**Mean nearest-neighbour distance and Poisson's ratio across crystals that contain fluorine**

For each of 11 crystals that contain fluorine, the table shows the mean nearest-neighbour distance and Poisson's ratio. These are calculated values (PET-MAD-S 1.6, UPET 0.3.1).

```
crystal        structure  mean nearest-neighbour distance (Å)  Poisson's ratio
Ba4HCl4F3          I-42m                                2.844           0.3065
AlAuPt2F12           P-1                                1.892           0.3056
VTlF8               Amm2                                1.902           0.3216
Na3YF6            P2_1/c                                2.190           0.2822
CsRbF2              R-3m                                2.878           0.3011
Ca3PbF8           P4/mmm                                2.393           0.3020
HfNF        half-Heusler                                2.224           0.3517
KAlF4              I-4m2                                1.868           0.3170
Cs2SrPbF6          Fm-3m                                2.584           0.3085
YInF6             P4/mmm                                2.097           0.3335
CsTlF2            P4/mmm                                2.904           0.3262
```

HfNF has the highest Poisson's ratio in the table, at 0.3517. Na3YF6 has the lowest Poisson's ratio, at 0.2822. In this set, the Poisson's ratio and the mean nearest-neighbour distance seem to vary independently of each other. Ba4HCl4F3 and AlAuPt2F12 are almost level in Poisson's ratio, at 0.3065 and 0.3056. In mean nearest-neighbour distance they are well apart, at 2.844 Å and 1.892 Å.